This table holds the Fermi velocity, elastic constant C11 and minimum optical phonon frequency of 9 crystals that contain tantalum. All values were computed in CP2K at the rev-vdW-DF2 level.

```json
[
  {"crystal": "TaCdSe2", "structure": "P-6m2", "mean Fermi velocity (×10⁵ m/s)": 4.143, "C11 (GPa)": 115.29, "min. optical phonon at Γ (cm⁻¹)": 26.53},
  {"crystal": "HfTaGe2", "structure": "P4/mmm", "mean Fermi velocity (×10⁵ m/s)": 5.050, "C11 (GPa)": 210.06, "min. optical phonon at Γ (cm⁻¹)": 35.93},
  {"crystal": "Ta2Si", "structure": "antifluorite", "mean Fermi velocity (×10⁵ m/s)": 5.647, "C11 (GPa)": 210.08, "min. optical phonon at Γ (cm⁻¹)": 116.31},
  {"crystal": "Ta3Nb", "structure": "Fm-3m", "mean Fermi velocity (×10⁵ m/s)": 5.541, "C11 (GPa)": 270.65, "min. optical phonon at Γ (cm⁻¹)": 122.45},
  {"crystal": "TaPd3", "structure": "Cu3Au type", "mean Fermi velocity (×10⁵ m/s)": 2.050, "C11 (GPa)": 296.71, "min. optical phonon at Γ (cm⁻¹)": 105.64},
  {"crystal": "TaPt2", "structure": "I4/mmm", "mean Fermi velocity (×10⁵ m/s)": 5.187, "C11 (GPa)": 310.46, "min. optical phonon at Γ (cm⁻¹)": 110.34},
  {"crystal": "TaNbW2", "structure": "F-43m", "mean Fermi velocity (×10⁵ m/s)": 6.941, "C11 (GPa)": 384.41, "min. optical phonon at Γ (cm⁻¹)": 161.38},
  {"crystal": "TaW2Mo", "structure": "F-43m", "mean Fermi velocity (×10⁵ m/s)": 7.530, "C11 (GPa)": 473.77, "min. optical phonon at Γ (cm⁻¹)": 170.28},
  {"crystal": "HfTaC2", "structure": "P4/mmm", "mean Fermi velocity (×10⁵ m/s)": 8.188, "C11 (GPa)": 574.28, "min. optical phonon at Γ (cm⁻¹)": 159.17}
]
```

- The elastic constant C11 is highest for HfTaC2 (574.28 GPa) and lowest for TaCdSe2 (115.29 GPa).
- As a tendency, the crystals with the higher minimum optical phonon frequencies are also those with the higher elastic constants C11, with some exceptions.
- Ta2Si and TaPd3 go the other way. Although the minimum optical phonon frequency of Ta2Si is higher (116.31 cm⁻¹ versus 105.64 cm⁻¹), its elastic constant C11 of 210.08 GPa is lower than the 296.71 GPa found for TaPd3.
- With a minimum optical phonon frequency of 161.38 cm⁻¹ for TaNbW2 and 159.17 cm⁻¹ for HfTaC2, the two are close in minimum optical phonon frequency. Their elastic constants C11, 384.41 GPa and 574.28 GPa, are not.